# Distance to the site's neighbours and change in volume per atom across point defects in crystals that contain cadmium

Below you'll find 6 point defects in crystals that contain cadmium with their distance to the site's neighbours and change in volume per atom. These are calculated values. The method was RPBE, run in SIESTA.

| crystal | crystal structure | defect | mean distance to neighbours (Å) | change in volume (%) |
|---|---|---|---|---|
| CdS | Imm2 | Mn-doped, −1% biaxial strain in the (110) plane, cell of 32 atoms | 2.43 | −0.766 |
| Cd2HgSeS2 | P3m1 | Al-doped, cell of 24 atoms | 2.44 | −1.043 |
| ZnCd5Se5S | Cm | 10% Au | 2.68 | −0.739 |
| CdHgTeS | Pmm2 | 12.5% Au, +2% biaxial strain in the (001) plane | 2.69 | −0.804 |
| BaCaCd4Sb4 | P2/m | 25% Ga | 3.15 | −0.190 |
| SrCd | CsCl type | 12.5% In | 3.52 | 1.486 |

For distance to the site's neighbours, SrCd with 12.5% In is at the top with 3.52 Å. Mn-doped CdS is at the bottom with 2.43 Å. Crystals with a larger change in volume per atom mostly have a larger distance to the site's neighbours as well. It is a tendency, not a strict rule. Mn-doped CdS and Al-doped Cd2HgSeS2 go against this. Mn-doped CdS has the larger change in volume per atom, −0.766 % against −1.043 %. Yet its distance to the site's neighbours is smaller, 2.43 Å against 2.44 Å.